### Results for films that contain zinc: electron affinity and minimum direct gap

In this table you will find 6 films that contain zinc. I computed their electron affinity and minimum direct gap with PBEsol+U, running VASP. These values rest on structures that had already been relaxed, using PBEsol rather than the present method.

| crystal | crystal structure | film | electron affinity (eV) | minimum direct gap (eV) |
|---|---|---|---|---|
| ZnCdSnO4(010) | – | 10 Å, Zn at the surface | 5.679 | 1.1 |
| Zn3SeS2(100) | Imm2 | 9.6 Å | 3.632 | 2.5 |
| MgZnO2(11-20) | R-3m | 9.0 Å | 3.618 | 1.4 |
| ZnS(10-10) | – | 10 Å, S at the surface | 3.580 | 2.7 |
| Zn2TeSe(11-20) | P3m1 | 8.3 Å | 3.542 | 2.1 |
| Zn3TeS2(10-10) | – | 10 Å, Te at the surface | 3.462 | 1.0 |

Here minimum direct gap and electron affinity do not follow each other in any obvious way. At one end of the range in electron affinity stands ZnCdSnO4(010) with 5.679 eV, at the other Zn3TeS2(10-10) with 3.462 eV. If I average the electron affinity over the 3 crystals that contain sulfur, I get 3.558 eV. For the rest the mean is 4.280 eV.